## Table of formation energy and lattice parameter a for crystals of space group P3m1 that contain arsenic

This table contains 19 crystals of space group P3m1 that contain arsenic. Their formation energy and lattice parameter a were computed with WC in SIESTA 5.4.2. The mean atomic mass is not a result of the calculations but follows from the chemical formula.

| crystal | mean atomic mass (u) | formation energy (eV/atom) | a (Å) |
|---|---|---|---|
| In3Sb2As | 110 | -0.105 | 4.5362 |
| GaIn2AsP2 | 73 | -0.223 | 4.1284 |
| AlGaAsN | 46 | -0.465 | 3.5446 |
| Ga5InAs3P3 | 65 | -0.295 | 3.9804 |
| Mg2ZnAs2 | 53 | -0.482 | 4.1548 |
| Al2GaAsP2 | 43 | -0.484 | 3.9335 |
| Al2GaAs2N | 48 | -0.381 | 3.7292 |
| AlGa2As2P | 58 | -0.405 | 3.9829 |
| Ga2SbAs | 84 | -0.190 | 4.1858 |
| Ga2InSbAs2 | 88 | -0.151 | 4.2296 |
| Ga5InSb3As3 | 88 | -0.164 | 4.2281 |
| GaInAsN | 68 | -0.188 | 3.7836 |
| AlGa2SbAs2N2 | 58 | -0.199 | 3.3000 |
| AlGa2BAs2N2 | 44 | -0.335 | 3.4190 |
| Ga2InBiAs2 | 102 | -0.078 | 4.2402 |
| GaIn2SbAs2 | 95 | -0.126 | 4.3280 |
| Mg4ZnHgAs4 | 66 | -0.474 | 4.2103 |
| In6Sb4AsP | 107 | -0.087 | 4.5117 |
| AlGa2InAs2N2 | 57 | -0.138 | 3.6302 |

A general tendency is observed for the formation energy and the mean atomic mass to rise together. One departure is seen for AlGa2InAs2N2, whose formation energy of -0.138 eV/atom is higher than the -0.223 eV/atom of GaIn2AsP2, while its mean atomic mass of 57 u is lower than the 73 u of GaIn2AsP2.